# Band gap and formation energy for a set of crystals that contain oxygen

The table lists the band gap and formation energy of 12 crystals that contain oxygen, calculated with PBEsol in GPAW 26.7.0. Unlike the other columns, the mean atomic mass follows directly from the formula.

| crystal | mean atomic mass (u) | band gap (eV) | formation energy (eV/atom) |
|---|---|---|---|
| ZrHfW2O8 (C222) | 64 | 0.000 | −2.52 |
| BaSrHf2O6 (Pmc2_1) | 68 | 3.578 | −3.40 |
| LaYSc2O6 (Pmn2_1) | 41 | 4.187 | −3.62 |
| Fe2PbS2O (Pmmn) | 67 | 0.000 | −0.56 |
| MgZn5Cd2O8 (P3m1) | 44 | 0.000 | −1.47 |
| WPbO4 (Pnna) | 76 | 2.087 | −1.93 |
| BaCaZr2O6 (I-42m) | 46 | 3.691 | −3.34 |
| MnAlIn2O6 (P-6m2) | 41 | 0.000 | −1.97 |
| ZrHfO4 (P2/c) | 56 | 4.078 | −3.51 |
| SiGe6O8 (P6_3mc) | 39 | 2.554 | −1.50 |
| KTi2AlO6 (Amm2) | 26 | 3.058 | −2.76 |
| Mg5CdO6 (R3) | 27 | 2.317 | −2.37 |

Fe2PbS2O shows the highest formation energy, −0.56 eV/atom, while LaYSc2O6 shows the lowest formation energy, −3.62 eV/atom. Where the band gap is larger, the formation energy is usually lower. SiGe6O8 and ZrHfW2O8 run against this tendency: SiGe6O8 has the larger band gap (2.554 eV against 0.000 eV), yet its formation energy is higher (−1.50 eV/atom against −2.52 eV/atom). Band gaps calculated with PBEsol are usually smaller than measured ones.